The table below lists the surface energy and work function of 11 films that contain carbon, all calculated with r2SCAN in VASP.

| crystal | crystal structure | film | surface energy (J/m²) | work function (eV) |
|---|---|---|---|---|
| Hf4NbC3N2(010) | Imm2 | 6.8 Å | 1.8 | 2.88 |
| Hf2TaC3(001) | Immm | 14.5 Å | 3.6 | 3.19 |
| HfTa2NbC4(010) | C2/m | 4.8 Å | 3.7 | 3.90 |
| Mo6C5(110) | C2/m | 13.2 Å | 1.8 | 3.91 |
| NbSiC2(11-20) | R3m | 8.0 Å | 1.8 | 4.00 |
| TaAlSiC(11-20) | R3m | 9.1 Å | 1.9 | 4.10 |
| Ta3NbC4(010) | C2/m | 6.3 Å | 3.4 | 4.11 |
| V2AsC(11-20) | P6_3/mmc | 4.6 Å | 2.3 | 4.41 |
| Ta3CN2(010) | Amm2 | 4.5 Å | 3.7 | 4.60 |
| TiSi3C4(11-20) | P3m1 | 4.7 Å | 2.6 | 4.67 |
| Si6GeC(11-20) | R3m | 5.5 Å | 1.3 | 5.09 |

Of all the crystals in the table, Si6GeC(11-20) has the largest work function, 5.09 eV, and Hf4NbC3N2(010) the smallest, 2.88 eV. Between the work function and the surface energy no clear relation can be seen in this table.

For TaAlSiC(11-20) the work function is 4.10 eV, for Ta3NbC4(010) it is 4.11 eV, hardly different. The surface energy of the two, 1.9 J/m² and 3.4 J/m², differs clearly. The 3 crystals that contain hafnium have a mean work function of 3.32 eV, the others one of 4.36 eV.